# Band gap, volume per atom and density of crystals of space group Cmmm

We look at 14 crystals of space group Cmmm. The table gives their band gap, volume per atom and density. The values were calculated in VASP 6.6.1 with r2SCAN+D3(BJ). The mean atomic mass needs no calculation of the crystal. The formula is enough.

```
crystal    band gap (eV)  volume per atom (Å³)  density (g/cm³)  mean atomic mass (u)
SiC                 0.00                 14.33             2.32                  20.0
GaAlN2              3.45                 11.28             4.59                  31.2
TiCl2F2             1.54                 22.46             2.32                  31.4
SnSiO4              3.08                  9.81             5.95                  35.1
AuPF4               0.00                 15.05             5.59                  50.7
AuAsF4              0.81                 16.02             6.01                  58.0
LiLa4AuO8           2.08                 14.54             7.24                  63.4
AuSbF4              0.72                 17.85             6.12                  65.8
AuBiH4              0.00                 12.64             8.98                  68.3
VI2Cl2              0.45                 28.84             4.33                  75.1
AuBiCl4             1.18                 28.51             5.32                  91.3
AlAu                0.00                 16.41            11.33                 112.0
Ga2CdPb2            0.00                 25.26             8.76                 133.3
Ga2CdBi2            0.00                 26.12             8.52                 134.0
```

There is a trend. A higher mean atomic mass tends to go with a larger volume per atom. Compare AuBiH4 and TiCl2F2. The mean atomic mass is higher for AuBiH4, 68.3 u against 31.4 u. Still, the volume per atom of AuBiH4 is smaller, 12.64 Å³ against 22.46 Å³. The series AuPF4 15.05 Å³, AuAsF4 16.02 Å³, AuSbF4 17.85 Å³ changes one element down a group. The volume per atom increases at each step. Now group the crystals. Those that contain chlorine number 3. Their volume per atom averages 26.60 Å³, against 16.30 Å³ for the others.